Mean nearest-neighbour distance and formation energy in crystals that contain copper

Below are 11 crystals that contain copper. For each, the table gives mean nearest-neighbour distance and formation energy, calculated with PBEsol in GPAW.

| crystal | structure | mean nearest-neighbour distance (Å) | formation energy (eV/atom) |
|---|---|---|---|
| TiAl3Cu | P3m1 | 2.5685 | -0.13 |
| Cu2PdSn | Pmn2_1 | 2.6773 | -0.24 |
| Na2CuBr3 | P-3m1 | 2.8057 | -1.16 |
| LaCu | CsCl type | 3.1132 | -0.08 |
| Al6Co2Cu3Rh | Cmmm | 2.5099 | -0.48 |
| CuSbS2 | Amm2 | 2.4572 | -0.11 |
| ScCu2Pd | P4/mmm | 2.7202 | -0.35 |
| NiCu4Ag | Pm | 2.4988 | 0.08 |
| Cu3Au2 | C2/m | 2.6000 | -0.02 |
| Ba2LaCu3O7 | Pmmm | 2.1033 | -1.84 |
| Al3CuIr | P3m1 | 2.4800 | -0.57 |

In this table, formation energy and mean nearest-neighbour distance show no clear relation. LaCu has the largest mean nearest-neighbour distance in the table, at 3.1132 Å. Ba2LaCu3O7 has the smallest mean nearest-neighbour distance, at 2.1033 Å.